Computed minimum optical phonon frequency, density, maximum zone-centre phonon frequency without LO shift and volume per atom for crystals that contain germanium

We report here the minimum optical phonon frequency, density, maximum zone-centre phonon frequency without LO shift and volume per atom of 16 crystals that contain germanium, each calculated with PET-OMat-S in UPET.

```
crystal              min. optical phonon at Γ (cm⁻¹)  density (g/cm³)  max. phonon at Γ, no LO shift (cm⁻¹)  volume per atom (Å³)
NiPd2RuGe2 (P-4m2)                              68.7              9.7                                 273.8                 14.72
MnFeGe2 (P2_1)                                 118.0              8.1                                 301.0                 13.18
Nb2Ge (CdI2 type)                              122.2              7.7                                 268.0                 18.48
Mg2GeSe3 (P-3m1)                                54.4              4.6                                 300.0                 21.72
NiPtGe3 (P3m1)                                  37.2              9.3                                 202.2                 16.82
ZrIr6Si3Ge3 (P-6m2)                           −129.5             12.6                                 410.8                 15.74
NbMo2Ge6 (C222)                                114.4              8.4                                 260.5                 15.80
Al2PdGe2 (P-3m1)                                89.3              5.5                                 263.8                 18.36
Ir6GeAs (R-3m)                                 −35.3             17.7                                 288.0                 15.27
Ti5NiGeSn (Amm2)                               −28.5              6.2                                 284.6                 16.46
Na2ZnGe (F-43m)                                102.3              3.8                                 200.9                 19.85
Ni2RuGe (Heusler)                              140.0              9.7                                 196.8                 12.46
Co2SiGe (P4/mmm)                                81.4              7.8                                 343.2                 11.66
Si8GeC (R3m)                                    72.9              2.8                                 729.8                 18.63
Cs2Ge2I3Br3 (Pmmm)                            −131.8              4.3                                 126.2                 39.55
GeO2 (C222_1)                                  −59.1              3.4                                1007.8                 16.93
```

Among the crystals listed, the largest volume per atom is found for Cs2Ge2I3Br3, at 39.55 Å³, while Co2SiGe has the smallest, at 11.66 Å³. Across the table, volume per atom and density broadly move in opposite directions. For ZrIr6Si3Ge3 and Co2SiGe, the trend does not hold: the volume per atom is 15.74 Å³ for ZrIr6Si3Ge3 and 11.66 Å³ for Co2SiGe, whereas the density is 12.6 g/cm³ and 7.8 g/cm³, respectively, so the density of ZrIr6Si3Ge3 is higher. In the comparison between ZrIr6Si3Ge3 and Co2SiGe, the larger volume per atom of ZrIr6Si3Ge3 is more than offset by its heavier atoms: 119 u on average against 55 u. Density being mean atomic mass divided by volume per atom, ZrIr6Si3Ge3 is the denser crystal.

Imaginary frequencies appear in the table as negative values. Their presence shows that the structure is dynamically unstable in the form considered.